For 12 crystals that contain titanium, the table gives the Fermi velocity and density of states near the Fermi level obtained from PBEsol calculations in SIESTA. The crystal structures had been relaxed with r2SCAN before these calculations.

```
crystal   structure  mean Fermi velocity (×10⁵ m/s)  DOS within 0.2 eV of the Fermi level (states/eV per atom)
Ti2N      CdI2 type                            2.08                                                       1.08
TiIn2Ag        P3m1                            2.67                                                       0.75
TiCu         P4/nmm                            3.86                                                       0.62
TiNbC2         R-3m                            6.12                                                       0.32
TiTaCoRu       P4mm                            2.86                                                       0.83
TiAlNi2     Heusler                            3.07                                                       0.85
TiNbN2       P4/mmm                            7.60                                                       0.47
TiTaAlRu       P4mm                            2.46                                                       1.14
TiTaCN         Pmm2                            2.64                                                       0.76
TiAu         P4/nmm                            3.99                                                       0.52
TiRu2W       P4/mmm                            4.39                                                       0.73
ZrTiCN       P4/mmm                            6.17                                                       0.33
```

The density of states near the Fermi level ranges from 0.32 states/eV per atom for TiNbC2 to 1.14 states/eV per atom for TiTaAlRu. Taken over the whole table, a lower density of states near the Fermi level is mostly found together with a higher Fermi velocity. An exception is TiAlNi2 against TiIn2Ag: TiAlNi2 has the higher Fermi velocity of the two (3.07 ×10⁵ m/s against 2.67 ×10⁵ m/s), yet its density of states near the Fermi level of 0.85 states/eV per atom is higher than that of TiIn2Ag (0.75 states/eV per atom). Another exception is TiNbN2 compared with TiNbC2. Although the Fermi velocity of TiNbN2 is higher (7.60 ×10⁵ m/s versus 6.12 ×10⁵ m/s), its density of states near the Fermi level (0.47 states/eV per atom) is higher than that of TiNbC2 (0.32 states/eV per atom). Of the entries, 3 contain carbon, and their mean density of states near the Fermi level is 0.47 states/eV per atom, compared with 0.78 states/eV per atom for the remaining crystals.